# The longitudinal speed of sound and formation energy of crystals of space group P2_1/m

The following table presents calculated values of the longitudinal speed of sound and formation energy for 14 crystals of space group P2_1/m. The calculations were performed in UPET 0.3.1 with PET-MAD-S 1.6.

```
crystal       longitudinal speed of sound (km/s)  formation energy (eV/atom)
CuAg2Sn                                    3.491                        0.07
Sb2Te2Se                                   2.492                       -0.18
Al2CuAu                                    4.300                       -0.22
In2AsP                                     4.223                       -0.26
TiNbSi4                                    7.402                       -0.51
PdPtSi2                                    5.008                       -0.61
Cd2SnS3                                    4.329                       -0.63
HfTiGe2                                    4.740                       -0.64
In6Se7                                     3.274                       -0.65
PtIrSi2                                    4.926                       -0.77
ZrTi3Si4                                   7.473                       -0.82
Ba2Cd2BiAsF2                               3.191                       -2.03
Th2BrN2Cl                                  3.812                       -2.39
Ba2BrClF2                                  3.724                       -3.59
```

There is no evident relation in this table between the longitudinal speed of sound of a crystal and its formation energy. The longitudinal speed of sound ranges from 2.492 km/s for Sb2Te2Se to 7.473 km/s for ZrTi3Si4. The 3 crystals that contain titanium have a mean longitudinal speed of sound of 6.538 km/s, against 3.888 km/s for the remaining crystals.